## Computed net spin moments per atom across crystals that contain vanadium

The following values of net spin moments per atom were calculated for 10 crystals that contain vanadium with SCAN, using VASP 6.6.1. The calculations used structures previously relaxed with r2SCAN. The column of mean atomic mass follows from composition alone.

| crystal | structure | net moment per atom (μB) | mean atomic mass (u) |
|---|---|---|---|
| HfVMo2O8 | C222 | 0.42 | 45.8 |
| HfVF6 | Fm-3m | 0.38 | 42.9 |
| V4GaS8 | F-43m | 0.38 | 40.8 |
| V3WO8 | C2/m | 0.42 | 38.7 |
| TiTaV2O8 | Pm | 0.25 | 38.2 |
| Zr2NbVO8 | Cmm2 | 0.17 | 37.9 |
| V2MnO4 | spinel | 0.14 | 31.5 |
| Ti2NbVO8 | Cmm2 | 0.17 | 30.6 |
| VCrO4 | Cmcm | 0.50 | 27.8 |
| VBO3 | R-3c | 0.40 | 21.9 |

VCrO4 shows the largest net spin moment per atom, 0.50 μB, while V2MnO4 shows the smallest net spin moment per atom, 0.14 μB. The net spin moment per atom varies without clear dependence on the mean atomic mass in this table. V3WO8 and TiTaV2O8 have nearly the same mean atomic mass (38.7 u and 38.2 u), but their net spin moment per atom differs clearly: 0.42 μB against 0.25 μB.